# Calculated formation energy, density, volume per atom and minimum direct gap of crystals of space group Fd-3m

This entry collects 10 crystals of space group Fd-3m. For each one, the formation energy, density, volume per atom and minimum direct gap were calculated with PBE, and the runs were done in Quantum ESPRESSO 7.5.

```
crystal   formation energy (eV/atom)  density (g/cm³)  volume per atom (Å³)  minimum direct gap (eV)
La2Zr2O7                      −3.509             5.93                 14.56                    4.000
Y2Zr2O7                       −3.481             5.35                 13.33                    2.930
Y2Ti2O7                       −3.343             4.88                 11.92                    2.830
La2Ti2O7                      −3.291             5.59                 13.11                    2.859
Sc2Ti2O7                      −3.182             4.11                 10.92                    2.362
Y2Ge2O7                       −2.571             5.76                 11.40                    3.238
Ta2Cd2O7                      −2.241             8.02                 13.16                    2.412
Sn2Bi2O7                      −1.409             8.19                 14.14                    2.905
AgReS4                        −0.017             4.39                 26.65                    1.349
Ge3N4                          0.072             6.33                 10.26                    1.907
```

By and large, the minimum direct gap and the formation energy move in opposite directions here: where the minimum direct gap is larger, the formation energy is usually lower. Compare Y2Ge2O7 with Y2Ti2O7. The minimum direct gap is 3.238 eV for Y2Ge2O7 and 2.830 eV for Y2Ti2O7, so Y2Ge2O7 has the larger minimum direct gap. Even so, its formation energy is higher: −2.571 eV/atom against −3.343 eV/atom. Likewise, Sn2Bi2O7 has a larger minimum direct gap than Sc2Ti2O7 (2.905 eV and 2.362 eV), while its formation energy of −1.409 eV/atom is higher than the −3.182 eV/atom found for Sc2Ti2O7. The formation energy spans a range from −3.509 eV/atom for La2Zr2O7 up to 0.072 eV/atom for Ge3N4, which mark the lowest and highest values in the set. With a minimum direct gap of 2.859 eV, La2Ti2O7 is close to Sn2Bi2O7 at 2.905 eV. Their formation energies are not close, though, at −3.291 eV/atom and −1.409 eV/atom.